## A comparison of mean nearest-neighbour distance, minimum direct gap and ionisation energy across films with (11-20) faces

The table below lists the mean nearest-neighbour distance, minimum direct gap and ionisation energy of 12 films with (11-20) faces, all calculated with r2SCAN in GPAW 26.7.0.

```
crystal          crystal structure    film  mean nearest-neighbour distance (Å)  minimum direct gap (eV)  ionisation energy (eV)
Zn2TeSe(11-20)                P3m1   4.2 Å                                 2.42                      3.2                   6.034
CdHgTeS(11-20)                P3m1   4.4 Å                                 2.54                      2.2                   5.821
InP(11-20)                wurtzite   4.1 Å                                 2.48                      2.3                   5.796
AlGa2As3(11-20)               P3m1   4.0 Å                                 2.39                      2.2                   5.655
AlGaSbAs(11-20)               P3m1   6.3 Å                                 2.49                      1.2                   5.319
MgPbTeSe(11-20)                R3m   8.5 Å                                 2.69                      2.1                   5.258
Al2PN(11-20)                  P3m1   8.6 Å                                 1.98                      1.6                   5.229
AlTlAsP(11-20)                P3m1  10.3 Å                                 2.45                      1.0                   5.136
BaS(11-20)               NiAs type   4.4 Å                                 3.00                      2.8                   4.869
GeTe(11-20)                    R3m   4.2 Å                                 2.77                      0.9                   4.835
HfSiC2(11-20)                 P3m1   6.7 Å                                 1.90                      1.4                   3.819
BaAgAs(11-20)             P6_3/mmc   6.8 Å                                 2.82                      0.2                   3.663
```

Crystals with a larger minimum direct gap tend to have a higher ionisation energy as well. Not every pair follows this pattern. Although BaS(11-20) has a larger minimum direct gap than AlGaSbAs(11-20), 2.8 eV versus 1.2 eV, its ionisation energy of 4.869 eV is lower than that of AlGaSbAs(11-20), which is 5.319 eV. HfSiC2(11-20) and AlTlAsP(11-20) form one more exception. The minimum direct gap is larger for HfSiC2(11-20) (1.4 eV) than for AlTlAsP(11-20) (1.0 eV), whereas the ionisation energy of HfSiC2(11-20) is lower, with 3.819 eV against 5.136 eV for AlTlAsP(11-20). Among these crystals, Zn2TeSe(11-20) has the largest minimum direct gap, at 3.2 eV, while BaAgAs(11-20) has the smallest, at 0.2 eV. For the 4 entries that contain arsenic, the mean minimum direct gap comes to 1.2 eV. The other entries average 2.1 eV.